Calculated mean nearest-neighbour distance, elastic constant C11 and Debye temperature of crystals of space group R3m

The data cover 12 crystals of space group R3m. Their mean nearest-neighbour distance, elastic constant C11 and Debye temperature were computed in UPET 0.3.1 at the PET-MAD-S 1.6 level.

```
crystal     mean nearest-neighbour distance (Å)  C11 (GPa)  elastic Debye temperature (K)
ZnGeN2                                   1.8688     303.80                            565
TiMoN2                                   1.9483     265.09                            371
VInC2                                    1.9513     229.49                            391
Ag4PbP10                                 2.3029      90.92                            271
Ga5As2P3                                 2.3812     140.92                            374
ZrHf2PC                                  2.4066     247.34                            378
Ga3InSb2P2                               2.5109     105.78                            286
In4SbAs2P                                2.6310      90.59                            230
AlGa4Sb5                                 2.6594      91.96                            248
K3Li3AsP                                 2.7890      33.38                            202
AlInBi2                                  2.7957      73.54                            182
Tl3SbTe3                                 3.0522      20.36                             85
```

The highest elastic constant C11 in the table belongs to ZnGeN2, at 303.80 GPa. The lowest belongs to Tl3SbTe3, at 20.36 GPa. Crystals with a higher Debye temperature mostly have a higher elastic constant C11 as well. This is a tendency, and exceptions occur. VInC2 and TiMoN2 go against this tendency. VInC2 has the higher Debye temperature of the two (391 K against 371 K). Yet its elastic constant C11 is lower (229.49 GPa against 265.09 GPa). The 4 crystals that contain antimony have a mean elastic constant C11 of 77.17 GPa. The other crystals have a mean of 173.06 GPa. TiMoN2 and Ga5As2P3 have nearly the same Debye temperature, at 371 K and 374 K. Their values of the elastic constant C11 differ clearly, at 265.09 GPa and 140.92 GPa.

Calculations of this kind do not show whether all of these crystals can be made. Some of them exist only on paper.